We run LDA calculations in Quantum ESPRESSO on 10 crystals of space group Fm-3m and collect their band gaps in the table below. We take the crystal structures as relaxed beforehand with PBE, and compute everything here on top of them. Unlike the other columns, the mean atomic mass follows from the formula rather than from the calculations.

```
crystal    band gap (eV)  mean atomic mass (u)
Li6ZnCl8            4.12                  26.0
Li6CdCl8            3.84                  29.2
Li6HgCl8            2.21                  35.1
Rb2PdCl6            1.18                  54.5
Rb2WCl6             0.00                  63.1
TiMoPb2O6           0.00                  65.4
Cs2TeCl6            2.65                  67.3
Zn6SnPbO2           0.00                  75.0
AgAu7               0.00                 185.8
Au7Pt               0.00                 196.7
```

When the band gap goes up, the mean atomic mass mostly goes down. Take Cs2TeCl6 and Rb2PdCl6. The band gap of Cs2TeCl6 is larger, 2.65 eV against 1.18 eV, but its mean atomic mass, 67.3 u, is higher than that of Rb2PdCl6, 54.5 u. Li6ZnCl8 4.12 eV, Li6CdCl8 3.84 eV, Li6HgCl8 2.21 eV: we swap one element for the next one down its group, and the band gap goes down at every step. The band gaps we calculate with LDA are usually smaller than the measured ones.